The table below lists the surface energy and minimum direct gap of 10 films that contain barium. All values were calculated with r2SCAN in VASP.

| crystal | crystal structure | film | surface energy (J/m²) | minimum direct gap (eV) |
|---|---|---|---|---|
| BaRu2As2(101) | I4/mmm | 3.9 Å | 1.301 | 0.220 |
| BaAgAs(11-20) | P6_3/mmc | 4.5 Å | 0.726 | 1.009 |
| Ba2Li2CS(11-20) | P-6m2 | 6.2 Å | 0.541 | 0.410 |
| ThBaTe4(110) | C2/m | 11.4 Å | 0.524 | 1.504 |
| Ba3P4(010) | Fdd2 | 4.6 Å | 0.519 | 1.340 |
| BaLi2GeS4(100) | I-42m | 16.7 Å | 0.502 | 2.528 |
| BaH2(100) | Pnma | 13.3 Å | 0.430 | 3.513 |
| BaSnS2(010) | P2_1/c | 18.1 Å | 0.250 | 2.280 |
| CsBaI3(010) | Pnma | 7.9 Å | 0.225 | 4.070 |
| BaCl2(111) | fluorite | 8.5 Å | 0.215 | 6.262 |

The surface energy ranges from 0.215 J/m² for BaCl2(111) to 1.301 J/m² for BaRu2As2(101). The table shows a tendency for the minimum direct gap to decrease as the surface energy increases. The tendency does not hold for BaAgAs(11-20) and Ba2Li2CS(11-20). Of the two, BaAgAs(11-20) has the higher surface energy, at 0.726 J/m² compared with 0.541 J/m². Its minimum direct gap, however, is larger: 1.009 eV compared with 0.410 eV.